The following table reports calculated mean nearest-neighbour distance and ionisation energy for 8 films that contain zirconium, obtained with r2SCAN in the unnamed plane-wave code.

```
crystal           crystal structure                     film  mean nearest-neighbour distance (Å)  ionisation energy (eV)
ZrGe2O6(10-11)                    –   12 Å, O at the surface                                 1.87                   7.383
ScZrTaO6(100)                P4_2nm                    4.8 Å                                 1.92                   8.013
Zr5Ti5S2O18(100)                  –   10 Å, S at the surface                                 1.96                   7.492
ZrO2(100)                    Pca2_1                   13.1 Å                                 2.02                   7.546
Li2MgZrO4(100)                I-4m2                    4.2 Å                                 2.05                   5.535
Zr2SeO3(010)                      –  10 Å, Se at the surface                                 2.21                   6.795
Ba2ZrO4(100)                 I4/mmm                    8.3 Å                                 2.22                   3.919
ZrGeTe(100)                  P4/nmm                    7.7 Å                                 2.79                   4.600
```

With an ionisation energy of 8.013 eV, ScZrTaO6(100) stands at the upper end of the range, while Ba2ZrO4(100), at 3.919 eV, marks the lower end. For the majority of entries, a crystal whose mean nearest-neighbour distance is larger than that of another has a lower ionisation energy.

Comparing ZrO2(100) and ZrGe2O6(10-11) shows a deviation from this behaviour, since ZrO2(100) combines a larger mean nearest-neighbour distance (2.02 Å against 1.87 Å) with an ionisation energy that is higher (7.546 eV against 7.383 eV). Zr2SeO3(010) and Ba2ZrO4(100) have nearly the same mean nearest-neighbour distance (2.21 Å and 2.22 Å) but clearly different values of the ionisation energy (6.795 eV and 3.919 eV).